### Computed net spin moments per atom across crystals that contain boron

We calculated the net spin moments per atom for 13 crystals that contain boron using PBEsol in GPAW, and the results are gathered in the table. Structures were relaxed with PBE first, and the properties were then calculated on those fixed structures with a different method. The mean atomic mass is not a calculated result. It follows directly from the chemical formula.

```
crystal,net moment per atom (μB),mean atomic mass (u)
LuTiB2O6 (R-3),0.10,34.05
CrMoB4 (P6/mmm),0.00,31.86
FeCoB2 (Pmn2_1),0.28,34.10
Fe3NiB4 (Cm),0.22,33.68
BaSrCu4B4O12 (I422),0.00,32.47
Co3Ni5B4 (Amm2),0.15,42.79
FeCoNi2B4 (Pmm2),0.15,34.43
FeNiB (Cm),0.71,41.78
VInB2O6 (R-3),0.20,28.34
Fe2CoNiB4 (Pm),0.17,34.07
FePtB (Cm),0.77,87.25
Co21Pt2B6 (Fm-3m),0.88,58.37
SrCu2B2O6 (I4/mcm),0.00,30.21
```

Crystals with a larger net spin moment per atom tend to have a higher mean atomic mass as well, though the trend has exceptions. There are exceptions, VInB2O6 among them. Its net spin moment per atom (0.20 μB) is larger than that of LuTiB2O6 (0.10 μB), while its mean atomic mass (28.34 u) is lower than that of LuTiB2O6 (34.05 u). Averaged over the 4 crystals that contain oxygen, the net spin moment per atom is 0.08 μB, compared with 0.37 μB for the rest.